The table holds calculated effective electron mass, minimum direct gap, density and mean nearest-neighbour distance. It covers 7 crystals that contain boron. The method is r2SCAN, and the program is VASP 6.6.1.

| crystal | structure | electron mass (mₑ) | minimum direct gap (eV) | density (g/cm³) | mean nearest-neighbour distance (Å) |
|---|---|---|---|---|---|
| B5Sb2P3 | R3m | 0.314 | 1.546 | 4.574 | 2.0075 |
| In3BN4 | R-3m | 0.117 | 0.831 | 7.829 | 2.1863 |
| LiBC | P6_3/mmc | 0.200 | 1.626 | 2.172 | 1.8410 |
| YGaBN3 | P3m1 | 0.238 | 2.094 | 5.029 | 1.8155 |
| K2InBO4 | F-43m | 0.412 | 2.686 | 3.490 | 1.9989 |
| AlGaB2N4 | P3m1 | 0.473 | 4.294 | 4.295 | 1.6477 |
| B2SbAs | Cm | 0.286 | 0.758 | 5.707 | 2.1257 |

The mean nearest-neighbour distance ranges from 1.6477 Å for AlGaB2N4 to 2.1863 Å for In3BN4. Where the minimum direct gap is larger, the mean nearest-neighbour distance is usually smaller. In3BN4 and B2SbAs run against this tendency. The minimum direct gap of In3BN4 is larger, at 0.831 eV against 0.758 eV. Yet its mean nearest-neighbour distance is larger, at 2.1863 Å against 2.1257 Å.